Crystals of space group Pm: formation energies

The table below lists the formation energies of 11 crystals of space group Pm, calculated with PBEsol in CP2K 2026.2. Unlike the other columns, the mean atomic mass was not calculated. It is fixed by the formula of each crystal.

```
crystal      mean atomic mass (u)  formation energy (eV/atom)
Ta2NbPC2                    84.97                      -0.273
HfSn2N4                     67.42                      -0.364
Ni2Pt2SiGe3                 94.19                      -0.465
Ni4Si3Ge                    48.96                      -0.501
NiPd3Si3Ge                  66.85                      -0.528
NiPdPt2Si4                  83.45                      -0.647
Pd3Pt5Si8                   94.96                      -0.680
Hf3PtSi4                   105.36                      -0.695
Hf2TiNbSi4                  76.26                      -0.813
Zr2TiTaSi4                  65.45                      -0.846
BaTiSnPbO6                  60.71                      -2.286
```

The formation energy ranges from -2.286 eV/atom for BaTiSnPbO6 to -0.273 eV/atom for Ta2NbPC2. For this set of crystals, the mean atomic mass neither rises nor falls consistently with the formation energy. The 3 crystals that contain titanium have a mean formation energy of -1.315 eV/atom, compared with -0.519 eV/atom for the others.